Maximum gap near the Fermi level and maximum atomic spin moment of point defects in crystals that contain zinc

The values of maximum gap near the Fermi level and maximum atomic spin moment in this table are calculated, not measured. They come from PBEsol runs in CP2K 2026.2 for 9 point defects in crystals that contain zinc.

| crystal | crystal structure | defect | max. gap near the Fermi level (eV) | max. spin moment of an atom (μB) |
|---|---|---|---|---|
| ZnGa2O4 | spinel | Mn-doped, cell of 28 atoms | 0.61 | 4.75 |
| Mg2ZnO3 | C2/m | Au-doped, cell of 36 atoms | 0.66 | 0.43 |
| Cu2ZnSnS4 | I-4 | Cr-doped, cell of 32 atoms | 0.25 | 2.56 |
| ZnS | I-4m2 | H interstitial, −1% biaxial strain in the (001) plane, cell of 33 atoms | 1.66 | 0.32 |
| ZnN2O6 | Pa-3 | Ga-doped, cell of 36 atoms | 3.17 | 0.08 |
| Mg4Zn3O7 | R-3m | 11.1% Au | 0.85 | 0.40 |
| ZnCO3 | R-3c | Zn vacancy, cell of 39 atoms | 3.82 | 0.13 |
| ZnCdSiO4 | I2_12_12_1 | Cd-on-Si antisite, cell of 28 atoms | 1.38 | 0.49 |
| Zn4SeS3 | Pm | 6.25% In | 1.18 | 0.42 |

The largest maximum atomic spin moment here is 4.75 μB, for Mn-doped ZnGa2O4. The smallest is 0.08 μB, for Ga-doped ZnN2O6. Crystals with a larger maximum gap near the Fermi level mostly have a smaller maximum atomic spin moment. The tendency has exceptions. The Cd-on-Si antisite in ZnCdSiO4 and Mg4Zn3O7 with 11.1% Au do not fit the tendency. The maximum gap near the Fermi level is 1.38 eV for the Cd-on-Si antisite in ZnCdSiO4 and 0.85 eV for Mg4Zn3O7 with 11.1% Au. The maximum atomic spin moment is 0.49 μB for the Cd-on-Si antisite in ZnCdSiO4 and 0.40 μB for Mg4Zn3O7 with 11.1% Au, so the maximum atomic spin moment of the Cd-on-Si antisite in ZnCdSiO4 is larger.